## Films with (110) faces and their density of states near the Fermi level, work function and surface energy

For 9 films with (110) faces, we calculated the density of states near the Fermi level, work function and surface energy with LDA, running VASP 6.6.1. Here is what came out.

| crystal | crystal structure | film | DOS within 0.2 eV of the Fermi level (states/eV per atom) | work function (eV) | surface energy (J/m²) |
|---|---|---|---|---|---|
| Ti2InAg(110) | P4mm | 4.6 Å | 1.5 | 4.6 | 1.376 |
| Mo(110) | bcc | 4.4 Å | 1.1 | 4.7 | 3.118 |
| MnFe2Si(110) | Heusler | 7.7 Å | 1.0 | 5.1 | 2.846 |
| CoNiSiGe(110) | P4mm | 4.4 Å | 0.8 | 5.1 | 1.379 |
| NbNiSi(110) | half-Heusler | 5.9 Å | 0.6 | 4.8 | 2.234 |
| PtSn4(110) | Ccce | 8.3 Å | 0.5 | 4.4 | 0.777 |
| ZrTiN2(110) | P4/mmm | 8.8 Å | 0.4 | 2.6 | 1.626 |
| TaNbWC3(110) | I4mm | 4.4 Å | 0.4 | 4.0 | 1.806 |
| AlIr(110) | CsCl type | 8.4 Å | 0.4 | 5.3 | 2.241 |

Across these crystals, the density of states near the Fermi level does not follow the work function in any obvious direction.